What follows is a table of 10 sheets that contain tin, each given with its mean nearest-neighbour distance, layer spacing and energy above the bulk. None of these figures was measured: they come from calculations with SevenNet-l3i5+D3(BJ), carried out in SevenNet.

```
crystal          form  mean nearest-neighbour distance (Å)  layer spacing (Å)  energy above the bulk (J/m²)
SnSb2Te2Se2  2 layers                               2.9213            13.1492                          0.46
SnSe2        5 layers                               2.7286             6.1593                          0.34
HfSn3Se8     3 layers                               2.7004             6.1298                          0.36
SnSeS        4 layers                               2.6407             6.0168                          0.34
Sn3Se2S4     2 layers                               2.6099             5.8949                          0.33
Sn2SeS3      2 layers                               2.6044             5.8566                          0.33
Sn4SeS7      2 layers                               2.5896             5.8023                          0.33
SnS2         2 layers                               2.5812             5.8505                          0.33
PtSnSe2S2    2 layers                               2.4873             5.4873                          0.48
SnO2         2 layers                               2.1190             4.4840                          0.34
```

The spread in mean nearest-neighbour distance is bounded by SnO2, at 2.1190 Å, and SnSb2Te2Se2, at 2.9213 Å. There is a general tendency for the layer spacing to be larger where the mean nearest-neighbour distance is larger. The trend fails for Sn4SeS7 against SnS2: Sn4SeS7 leads in mean nearest-neighbour distance (2.5896 Å against 2.5812 Å), but its layer spacing is smaller (5.8023 Å against 5.8505 Å).